**Calculated outward shift of the neighbours and maximum shift of a host atom of germanium vacancies in crystals that contain germanium**

The table lists the outward shift of the neighbours and maximum shift of a host atom of 10 germanium vacancies in crystals that contain germanium, calculated with GFN1-xTB in tblite.

| crystal | crystal structure | defect | mean outward shift of neighbours (Å) | max. shift of a host atom (Å) |
|---|---|---|---|---|
| SiGe3 | R-3m | Ge vacancy (site 3 of 3), cell of 31 atoms | -0.1 | 0.1 |
| Ge | I4_1/amd | Ge vacancy, +1% biaxial strain in the (001) plane, cell of 31 atoms | -0.1 | 0.1 |
| Si3Ge5 | P3m1 | Ge vacancy (site 3 of 5), cell of 31 atoms | -0.1 | 0.1 |
| Si3Ge2 | Imm2 | Ge vacancy (site 4 of 4), cell of 29 atoms | -0.1 | 0.2 |
| SiGe | Cm | Ge vacancy (site 4 of 6), cell of 35 atoms | 0.0 | 0.3 |
| Si3Ge3SnC | R3m | Ge vacancy (site 1 of 3), cell of 31 atoms | -0.4 | 0.5 |
| GeSn3 | P-4m2 | Ge vacancy, −1.6% biaxial strain in the (001) plane, cell of 31 atoms | -0.7 | 0.7 |
| GeSn | P3m1 | Ge vacancy (next to 3 Ge and 1 Sn), cell of 31 atoms | -0.5 | 1.6 |
| Ge7Sn | P3m1 | Ge vacancy (site 3 of 7), cell of 31 atoms | -0.6 | 2.1 |
| Si6Ge5C | P3m1 | Ge vacancy (site 4 of 5), cell of 35 atoms | -0.7 | 2.8 |

Splitting the table, the 4 crystals that contain tin give a mean outward shift of the neighbours of -0.6 Å, while the others give -0.2 Å. Where the maximum shift of a host atom is larger, the outward shift of the neighbours is usually smaller, although the relation is not strict. The Ge vacancy in SiGe does not follow this pattern: its maximum shift of a host atom is larger than that of the Ge vacancy in SiGe3 (0.3 Å against 0.1 Å), yet its outward shift of the neighbours is larger (0.0 Å against -0.1 Å).